Below are effective hole mass, mean nearest-neighbour distance and effective electron mass for 11 single layers. The values come from revTPSS calculations run in VASP.

```
crystal	hole mass (mₑ)	mean nearest-neighbour distance (Å)	electron mass (mₑ)
W2MoSe2S4	0.494	2.4274	0.45
AgBiAs2Se6	0.306	2.4408	0.15
AgBiSb2Se6	0.265	2.5907	0.13
PbS	0.175	2.6817	0.16
Pb8SeS7	0.172	2.6967	0.16
Ge2Bi2S5	2.872	2.7204	0.15
Pb2SeS	0.154	2.7422	0.15
Pb8Se5S3	0.150	2.7580	0.14
PbSe	0.134	2.8052	0.13
Ge2Bi2Te5	0.558	3.0067	0.10
GeSnBi4Te8	0.618	3.0396	0.10
```

Of all entries, Ge2Bi2S5 shows the largest effective hole mass (2.872 mₑ) and PbSe the smallest (0.134 mₑ). Across these crystals, effective hole mass does not follow effective electron mass in any clear way. Split the table into the 3 crystals that contain germanium and the rest. The mean effective hole mass is 1.349 mₑ in the first group and 0.231 mₑ in the second.